**Calculated mean nearest-neighbour distance and density of crystals that contain aluminium**

The table lists the mean nearest-neighbour distance and density of 11 crystals that contain aluminium, as calculated with SevenNet-0 in SevenNet 0.13.0.

```
crystal	structure	mean nearest-neighbour distance (Å)	density (g/cm³)
NbMn2Al	Heusler	2.5996	7.05
Al3Cu5	P2/m	2.5659	6.46
Ba3Al2SnO8	Cm	2.0548	5.85
InAlN2	Cm	1.9813	5.35
AlIn2Sb3	Cm	2.7866	5.00
Sc2AlRuO6	R3	1.9771	4.85
Al2Ni	P2_1/m	2.4546	4.64
AlInAsP	R3m	2.4540	4.13
Al5InSbAs4P	Cm	2.4676	3.91
Al2GaInAsP3	Cm	2.4131	3.71
GaAlP2	P3m1	2.3812	3.16
```

Between mean nearest-neighbour distance and density, no clear connection can be made out for these crystals. Averaged over the 4 crystals that contain phosphorus, the density is 3.73 g/cm³. For the remaining crystals, the average is 5.60 g/cm³.